### Bulk modulus and minimum optical phonon frequency of crystals of space group I-4

The table below lists bulk modulus and minimum optical phonon frequency for 8 crystals of space group I-4. All values were calculated with PET-OMat-S+D3(BJ) in UPET 0.3.1.

```
crystal   bulk modulus (GPa)  min. optical phonon at Γ (cm⁻¹)
In4SeC2S               76.51                             62.4
LiGeBS4                46.10                            116.2
YScGa2N4              141.47                            175.5
Mg5Te4Se               39.17                             54.6
TiSi5N8               236.43                            129.5
LiGeBSe4               35.68                             71.4
Ga5AsP4                77.99                            101.5
Ga4SeC2S              101.66                            103.4
```

Among these crystals, TiSi5N8 has the highest bulk modulus (236.43 GPa) and LiGeBSe4 the lowest (35.68 GPa). As a general tendency, the minimum optical phonon frequency is higher in crystals whose bulk modulus is higher.

Ga5AsP4 and LiGeBS4 go against this trend: Ga5AsP4 has the higher bulk modulus of the two (77.99 GPa against 46.10 GPa), yet its minimum optical phonon frequency is lower (101.5 cm⁻¹ against 116.2 cm⁻¹). On average, the bulk modulus is 63.26 GPa for the 4 crystals that contain selenium and 125.50 GPa for the others.